Below are the electron affinity, ionisation energy and band gap of 6 sheets that contain selenium. All values come from revPBE+D3(BJ) calculations run in CP2K. Geometries were taken from a prior relaxation with PBE+D3(BJ).

<table>
<tr><th>crystal</th><th>form</th><th>electron affinity (eV)</th><th>ionisation energy (eV)</th><th>band gap (eV)</th></tr>
<tr><td>GeSnSe4</td><td>single layer</td><td>5.5</td><td>5.8</td><td>0.29</td></tr>
<tr><td>BiSb3Te4Se2</td><td>2 layers</td><td>4.3</td><td>4.8</td><td>0.48</td></tr>
<tr><td>BiSbSe3</td><td>2 layers</td><td>4.8</td><td>5.3</td><td>0.51</td></tr>
<tr><td>GaSe</td><td>turned 180°, Se over a hollow</td><td>3.9</td><td>5.4</td><td>1.50</td></tr>
<tr><td>GeAsSe</td><td>3 layers</td><td>3.9</td><td>5.4</td><td>1.58</td></tr>
<tr><td>In6Te2Se3S</td><td>single layer</td><td>4.1</td><td>5.7</td><td>1.63</td></tr>
</table>

At 1.63 eV, the band gap of In6Te2Se3S is the largest in the table. The smallest is that of GeSnSe4, at 0.29 eV. Crystals with a larger electron affinity mostly have a smaller band gap. In6Te2Se3S departs from this pattern relative to GaSe. Its electron affinity is larger, 4.1 eV against 3.9 eV, while its band gap is larger, 1.63 eV against 1.50 eV.